### Calculated bulk modulus and lattice parameter c for crystals of space group P-42m that contain antimony

For 10 crystals of space group P-42m that contain antimony, the bulk modulus and lattice parameter c were calculated with PBE using VASP 6.6.1, and the results are collected below.

```
crystal     bulk modulus (GPa)  c (Å)
AlGaIn2Sb4                41.5   6.45
Al4SbAsP2                 68.2   5.75
Ga4SbAsP2                 62.5   5.75
In4SbAsP2                 49.2   6.20
B4Sb2AsP                 117.8   5.01
In4Sb2AsP                 43.7   6.37
B4SbAs2P                 127.1   4.86
Al2GaInSb4                44.9   6.32
Al4Sb2AsP                 59.9   5.93
Ga4Sb2AsP                 53.8   5.94
```

Crystals with a higher bulk modulus mostly have a smaller lattice parameter c. The 4 crystals that contain indium have a mean bulk modulus of 44.8 GPa, the others one of 81.5 GPa.